Debye temperature, elastic constant C11, volume per atom and density across crystals that contain silicon

For this table we took 14 crystals that contain silicon and ran MACE-MPA-0 calculations in MACE to get their Debye temperature, elastic constant C11, volume per atom and density.

```
crystal    structure  elastic Debye temperature (K)  C11 (GPa)  volume per atom (Å³)  density (g/cm³)
Si2Sn          I-4m2                         315.23        112                25.036              3.9
Si8Ge7C        F-43m                         375.86        101                20.283              3.8
Be2SiSnP4        I-4                         474.38        118                18.341              3.3
ZrTaSi2         R-3m                         401.68        220                17.931              7.6
CoPtSi4         R-3m                         342.16        216                14.617              6.9
Ni2IrSi6      I4/mmm                         374.26        231                14.163              6.2
HfVSiC           R3m                         372.87        245                13.723              8.2
Ru8Si7Ge          R3                         508.09        354                13.352              8.4
HfZn4SiO8        I-4                         321.56        120                12.915              5.5
AgSiBO4          I-4                         494.72        207                11.616              4.3
MoSiC2         P-4m2                         529.63        283                11.552              5.3
HfSiO4      I4_1/amd                         587.62        391                11.003              6.8
ZnSiN2           R3m                         646.94        294                10.861              4.6
MnCd2SiO6      Fm-3m                         500.99        215                10.204              6.6
```

Crystals whose Debye temperature was higher usually had a volume per atom that was smaller, with some exceptions. One exception was Be2SiSnP4 against HfZn4SiO8. Be2SiSnP4 had the higher Debye temperature (474.38 K against 321.56 K), yet its volume per atom was larger, 18.341 Å³ against 12.915 Å³. Looking down the Debye temperature column, ZnSiN2 came out on top with 646.94 K, while Si2Sn was at the other end with 315.23 K. For Si8Ge7C and Ni2IrSi6 the Debye temperature was practically the same (375.86 K and 374.26 K), while the volume per atom was not, with 20.283 Å³ for Si8Ge7C and 14.163 Å³ for Ni2IrSi6. The calculations said nothing about whether all of these crystals can be made. A few of them exist only on paper.